**Calculated minimum optical phonon frequency, elastic constant C11 and maximum zone-centre phonon frequency without LO shift of crystals of space group P3m1**

We begin with a table of 12 crystals of space group P3m1, giving the minimum optical phonon frequency, elastic constant C11 and maximum zone-centre phonon frequency without LO shift of each as calculated with PET-OMAD-S in the program UPET.

```
crystal     min. optical phonon at Γ (cm⁻¹)  C11 (GPa)  max. phonon at Γ, no LO shift (cm⁻¹)
Si7GeC8                               92.68        461                                892.28
Ti3V3Al2C4                            79.45        328                                670.55
Ti2NbW3N6                             70.91        533                                595.02
ZrTa4WC6                              62.76        500                                707.10
BaSrAlGa3                             60.97         88                                286.05
Al3SbP2                               60.06        114                                424.38
Y3Ga2InN6                             46.48        175                                661.57
In3AsPN                               37.14        109                                482.02
Zn3HgSe4                              24.99         85                                231.30
Zn5CdTe3S3                            23.57         86                                320.49
Zn3Cd3TeS5                            20.21         89                                330.47
ZrW2N3                                10.68        274                                677.91
```

At one end of the range of elastic constants C11 stands Ti2NbW3N6, with 533 GPa. At the other end is Zn3HgSe4, with 85 GPa. The elastic constant C11 and the maximum zone-centre phonon frequency without LO shift broadly rise together: the crystals with a higher elastic constant C11 are, for the most part, those with a higher maximum zone-centre phonon frequency without LO shift. This does not hold for every pair. Although the elastic constant C11 of Ti2NbW3N6 (533 GPa) is higher than that of ZrW2N3 (274 GPa), the maximum zone-centre phonon frequency without LO shift of Ti2NbW3N6 is lower: 595.02 cm⁻¹ against 677.91 cm⁻¹. Of the crystals listed, 3 contain tungsten. Their mean elastic constant C11 is 436 GPa, against 171 GPa for the others.